### Calculated defect formation energy, maximum shift of a host atom and gap between filled and empty levels of point defects in crystals that contain lithium

The table lists the defect formation energy, maximum shift of a host atom and gap between filled and empty levels of 10 point defects in crystals that contain lithium, calculated with PBE in VASP.

| crystal | crystal structure | defect | defect formation energy (eV) | max. shift of a host atom (Å) | gap between filled and empty levels (eV) |
|---|---|---|---|---|---|
| LiCrO2 | C2/m | Li vacancy, cell of 31 atoms | 2.732 | 0.122 | 0.00 |
| Li2HfF6 | P-31m | Li vacancy, cell of 26 atoms | 7.288 | 0.140 | 0.00 |
| LiTaNbAgO6 | C2 | Li interstitial, cell of 31 atoms | -0.662 | 0.175 | 0.00 |
| RbLi6BiO6 | R-3m | Li vacancy, cell of 27 atoms | 4.215 | 0.183 | 0.00 |
| Li2NbBiO6 | R3 | Li vacancy (3-fold site), cell of 39 atoms | 5.203 | 0.234 | 0.00 |
| NaLiNb2O6 | R3 | H interstitial, cell of 41 atoms | 1.282 | 0.453 | 0.48 |
| Li2NiW2O8 | P-1 | W vacancy, cell of 25 atoms | 13.450 | 0.455 | 0.10 |
| LiNbO3 | R-3 | Nb interstitial, cell of 41 atoms | 2.120 | 0.533 | 0.12 |
| Li2TaNbO6 | Amm2 | O vacancy (next to 1 Nb), cell of 29 atoms | 5.325 | 0.654 | 0.98 |
| LiHO | – | Li vacancy, sheet, cell of 23 atoms | 4.860 | 1.332 | 0.46 |

Crystals with a larger maximum shift of a host atom generally have a larger gap between filled and empty levels as well, though not without exception. The Nb interstitial in LiNbO3 does not follow this pattern: its maximum shift of a host atom is larger than that of the H interstitial in NaLiNb2O6 (0.533 Å against 0.453 Å), yet its gap between filled and empty levels is smaller (0.12 eV against 0.48 eV).

Defect energies are given for neutral defects, with atoms exchanged with the pure elements.